## Computed minimum direct gaps for crystals that contain magnesium

We calculated the minimum direct gaps of 17 crystals that contain magnesium with revPBE, using FLEUR, and list them in the following table. All calculations used structures relaxed beforehand with PBE. The mean atomic mass is not a calculated result but follows from the chemical formula.

| crystal | structure | mean atomic mass (u) | minimum direct gap (eV) |
|---|---|---|---|
| MgO | rock salt | 20.15 | 4.6 |
| MgTiO3 | P4mm | 24.03 | 3.2 |
| Mg3ZnO4 | P4/mmm | 25.29 | 3.4 |
| Mg3ZnO4 | Cmmm | 25.29 | 3.3 |
| MgZrAl2O6 | R32 | 26.55 | 3.8 |
| Mg6ZnCdO8 | P4/mmm | 28.23 | 2.9 |
| RbMgF3 | cubic perovskite | 33.35 | 7.3 |
| MgZn3O4 | Cm | 35.56 | 1.4 |
| MgAgF3 | cubic perovskite | 37.83 | 2.8 |
| Mg3HgO4 | Cmmm | 42.19 | 1.1 |
| MgSnN2 | P-4m2 | 42.76 | 0.8 |
| MgCd2O3 | P-3m1 | 49.52 | 0.6 |
| BaMg2P2 | P-3m1 | 49.58 | 1.9 |
| MgZnSe2 | P6_3mc | 61.91 | 1.7 |
| BaMg2As2 | P-3m1 | 67.16 | 1.5 |
| BaMg2Sb2 | P-3m1 | 85.89 | 1.5 |
| BaMg2Bi2 | P-3m1 | 120.78 | 0.5 |

Values of minimum direct gap range from 0.5 eV for BaMg2Bi2 to 7.3 eV for RbMgF3. Crystals with a higher mean atomic mass tend to have a smaller minimum direct gap. RbMgF3 runs against this trend: its mean atomic mass is higher than that of MgTiO3 (33.35 u against 24.03 u), yet its minimum direct gap is larger (7.3 eV against 3.2 eV).